## Calculated minimum direct gaps for crystals of space group Pnma

These 9 crystals of space group Pnma are listed with their minimum direct gaps, which we calculated with LDA in VASP. Structure relaxation was done first, with PBE, and the values here build on those structures. The mean atomic mass is not a calculated result. It follows directly from the formula.

```
crystal	minimum direct gap (eV)	mean atomic mass (u)
TiO2	3.026	27
Ga2SiO5	3.120	31
HfSO5	4.032	42
CdF2	2.575	50
BaF2	6.567	58
BaZrS3	0.929	65
La2O3	2.672	65
BiSeCl	1.484	108
TlAgTe	0.592	147
```

The minimum direct gap spans from TlAgTe, at 0.592 eV, to BaF2, at 6.567 eV. On the whole, the crystals with a higher mean atomic mass are the ones with a smaller minimum direct gap. The trend fails for BaF2 and TiO2. BaF2 leads in mean atomic mass, 58 u to 27 u, and yet its minimum direct gap of 6.567 eV is larger than the 3.026 eV of TiO2.